### Calculated formation energy, Debye temperature and estimated Vickers hardness of crystals of space group P3m1

Here we compare 19 crystals of space group P3m1. For each one the table gives the formation energy, Debye temperature and estimated Vickers hardness. The values come from r2SCAN calculations in VASP.

```
crystal    formation energy (eV/atom)  elastic Debye temperature (K)  estimated Vickers hardness (GPa)
Ga5BAs6                         −0.29                            369                                 8
AlIn2As3                        −0.45                            286                                 5
AlInAsP                         −0.49                            342                                 6
In3SbP2                         −0.27                            256                                 4
AlGa5As6                        −0.49                            358                                 7
AlGaInAs3                       −0.47                            320                                 6
Ga2InAs3                        −0.41                            303                                 6
AlGa2SbP2                       −0.40                            383                                 7
In3P2N                          −0.12                            304                                 5
GaB2As3                         −0.02                            516                                13
Si3C                             0.28                            708                                11
GaAlP2                          −0.62                            494                                 8
Ga3SbP2                         −0.34                            364                                 7
SiGe                             0.02                            473                                 9
Ga3P2N                          −0.33                            458                                 9
Al2InAs3                        −0.53                            336                                 6
GaB2SbAs2                        0.05                            461                                11
AlInP2                          −0.52                            390                                 6
GaInN2                          −0.32                            468                                11
```

In3SbP2 shows the lowest Debye temperature, 256 K. Si3C shows the highest, 708 K. The estimated Vickers hardness and the Debye temperature tend to rise together. A higher estimated Vickers hardness usually goes with a higher Debye temperature. An exception is AlGa5As6 against AlInP2: AlGa5As6 has the higher estimated Vickers hardness of the two (7 GPa against 6 GPa), yet its Debye temperature of 358 K is lower than that of AlInP2 (390 K). We see the same break with GaB2SbAs2 and GaAlP2. For GaB2SbAs2, the estimated Vickers hardness is 11 GPa and the Debye temperature is 461 K. For GaAlP2, the estimated Vickers hardness is 8 GPa and the Debye temperature is 494 K. So GaB2SbAs2 has the higher estimated Vickers hardness, yet its Debye temperature is lower. The 9 crystals that contain indium have a mean Debye temperature of 334 K. The others have a mean of 458 K.